The table below lists defect formation energy, maximum shift of a host atom and outward shift of the neighbours for 13 point defects in crystals that contain sulfur. These are calculated values, obtained with r2SCAN+D3(BJ) using VASP.

| crystal | crystal structure | defect | defect formation energy (eV) | max. shift of a host atom (Å) | mean outward shift of neighbours (Å) |
|---|---|---|---|---|---|
| MoSeS | P-3m1 | Mo vacancy (next to 6 Se), cell of 35 atoms | 5.7 | 0.039 | −0.03 |
| TaWSe3S | P3m1 | Se-on-S antisite, cell of 24 atoms | 0.4 | 0.030 | 0.03 |
| Sn4Se7S | Pm | S-on-Sn antisite (site 3 of 4), cell of 24 atoms | 2.8 | 0.166 | −0.06 |
| TiMoS4 | P-6m2 | Mo-on-Ti antisite, cell of 24 atoms | 1.8 | 0.024 | −0.02 |
| Mo2Se3S | P-6m2 | Se vacancy (site 1 of 3), cell of 35 atoms | 3.0 | 0.047 | −0.03 |
| Ga4Se3S | P3m1 | Ga vacancy (site 4 of 4), cell of 31 atoms | 2.9 | 0.902 | −0.45 |
| ZnIn2S4 | R3m | Zn-on-In antisite (4-fold site), cell of 28 atoms | 0.1 | 0.203 | −0.14 |
| TaWSe2S2 | P-6m2 | Ta vacancy, cell of 23 atoms | 5.9 | 0.083 | 0.06 |
| SbS | P-3m1 | Sb-on-S antisite (site 3 of 3), cell of 36 atoms | 1.1 | 0.237 | 0.06 |
| Sn4SeS7 | Pm | Sn vacancy (site 3 of 4), cell of 23 atoms | 4.6 | 1.304 | −0.27 |
| NbMoSe2S2 | P3m1 | Nb vacancy, cell of 23 atoms | 4.9 | 0.168 | 0.05 |
| Bi3Sb3Se4S2 | P3m1 | Sb vacancy (site 3 of 3), cell of 35 atoms | 1.0 | 0.472 | 0.05 |
| Zr2Pt3Se7S3 | P3m1 | Pt vacancy (site 1 of 3), cell of 44 atoms | 4.4 | 0.238 | 0.11 |

I could not see any consistent connection between the outward shifts of the neighbours and the maximum shifts of a host atom in this set. The outward shift of the neighbours is largest for the Pt vacancy in Zr2Pt3Se7S3, with 0.11 Å, and smallest for the Ga vacancy in Ga4Se3S, with −0.45 Å. All defects here are neutral. Their energies refer to atoms exchanged with the pure elements.